This table gives the mean nearest-neighbour distance, density of states near the Fermi level and work function of 9 films with (001) faces that contain silicon. All values were calculated with PBEsol using Quantum ESPRESSO 7.5.

```
crystal           crystal structure                     film  mean nearest-neighbour distance (Å)  DOS within 0.2 eV of the Fermi level (states/eV per atom)  work function (eV)
NiPdSi2(001)                 P2_1/m                    5.8 Å                               2.2986                                                       0.54                 4.6
Ti4CuSi3(001)                     –  10 Å, Cu at the surface                               2.4385                                                       0.90                 3.9
HfTiSi4(001)                   P2/c                    6.3 Å                               2.4453                                                       0.44                 4.3
Ti4AlSi3(001)                     –  10 Å, Al at the surface                               2.4829                                                       0.78                 4.3
W2MoSi6(001)                   Fmmm                   13.6 Å                               2.5384                                                       0.41                 4.4
Ta2MoSi6(001)                  C222                   13.1 Å                               2.5400                                                       0.60                 4.0
Nb3Al4W3Si8(001)                  –  12 Å, Al at the surface                               2.6158                                                       0.49                 3.3
BaCaSi2(001)                      –   8 Å, Ba at the surface                               2.7281                                                       0.52                 2.2
LaSi(001)                         –  12 Å, La at the surface                               2.7555                                                       0.93                 3.2
```

- NiPdSi2(001) has the largest work function in the table, at 4.6 eV, while the smallest work function, 2.2 eV, belongs to BaCaSi2(001).
- Crystals with a larger mean nearest-neighbour distance tend to have a smaller work function, although the trend is not without exceptions.
- This does not hold for W2MoSi6(001) and Ti4CuSi3(001). Although the mean nearest-neighbour distance of W2MoSi6(001) is larger (2.5384 Å compared with 2.4385 Å), its work function of 4.4 eV is larger than the 3.9 eV of Ti4CuSi3(001).